Here 14 crystals that contain carbon are set side by side by their elastic constant C33, elastic constant C12 and transverse speed of sound. Every value was computed with PET-OMat-S using UPET.

```
crystal	structure	C33 (GPa)	C12 (GPa)	transverse speed of sound (km/s)
GePb2C	P-4m2	65.37	46.69	1.5
TaAl2C2	P6_3/mmc	283.02	48.92	3.3
Si4PbC5	P3m1	422.44	73.57	4.9
HfTaAlC	P-3m1	275.29	79.46	3.1
Hf5Ti3C4	P3m1	215.08	93.14	2.7
ZrCr3CN3	P3m1	658.64	95.41	4.8
ZrTiC2	P-3m1	427.49	118.10	5.3
AlMo4C3	P6_3/mmc	365.31	125.35	3.9
Nb4V2C3	P-3m1	368.74	126.54	3.0
NbWC	P3m1	436.18	130.56	3.2
Ta3Al3C5	P6_3/mmc	327.28	132.99	3.7
Ti2VCN2	P-3m1	483.89	149.30	5.7
TaCrC2	P-6	575.08	275.01	3.2
TaWC2	P4/mmm	687.03	287.08	3.3
```

There is a general trend linking the two properties. Crystals whose elastic constant C12 is higher mostly have an elastic constant C33 that is higher too. Not every crystal follows suit. Although Ta3Al3C5 exceeds ZrCr3CN3 in elastic constant C12, with 132.99 GPa against 95.41 GPa, its elastic constant C33 of 327.28 GPa is lower than that of ZrCr3CN3, which is 658.64 GPa. At one end of the range stands TaWC2, whose elastic constant C12 of 287.08 GPa is the highest here. At the other end is GePb2C, with 46.69 GPa.